## Computed Debye temperature, minimum direct gap and shear modulus for crystals of space group Cmcm that contain oxygen

Below are 16 crystals of space group Cmcm that contain oxygen. The Debye temperature, minimum direct gap and shear modulus shown for them are PBEsol results from VASP 6.6.1. One column is different. The mean atomic mass comes from the formula, not from the calculations.

```
crystal  mean atomic mass (u)  elastic Debye temperature (K)  minimum direct gap (eV)  shear modulus (GPa)
Ag2SiO3                  48.6                          277.4                    0.979                   23
WO3                      58.0                          454.1                    1.244                   74
CsAgO                    85.6                          102.3                    1.438                    4
CsLiO                    51.9                          134.5                    1.614                    5
Na2SnO3                  35.4                          352.9                    2.057                   27
ScVO4                    26.6                          520.3                    2.998                   46
VInO4                    38.3                          414.9                    3.090                   42
VAlO4                    23.7                          656.4                    3.115                   70
VGaO4                    30.8                          529.5                    3.187                   58
Li2SeO4                  22.4                          409.7                    3.681                   26
MgMoO4                   30.7                          453.5                    3.965                   41
MgWO4                    45.4                          374.9                    4.652                   41
MgHf2O5                  57.7                          426.5                    4.841                   67
Li4SiO4                  13.3                          757.8                    5.333                   56
MgSO4                    20.1                          614.2                    5.688                   52
BaSO4                    38.9                          275.1                    5.803                   17
```

Put the shear modulus next to the Debye temperature. Where the shear modulus is higher, the Debye temperature is mostly higher as well. Compare WO3 with Li4SiO4. The shear modulus is 74 GPa for WO3 and 56 GPa for Li4SiO4. The Debye temperature is 454.1 K for WO3 and 757.8 K for Li4SiO4. So here the trend breaks, since the Debye temperature of WO3 is lower. WO3 has the highest shear modulus here, 74 GPa. CsAgO has the lowest, 4 GPa.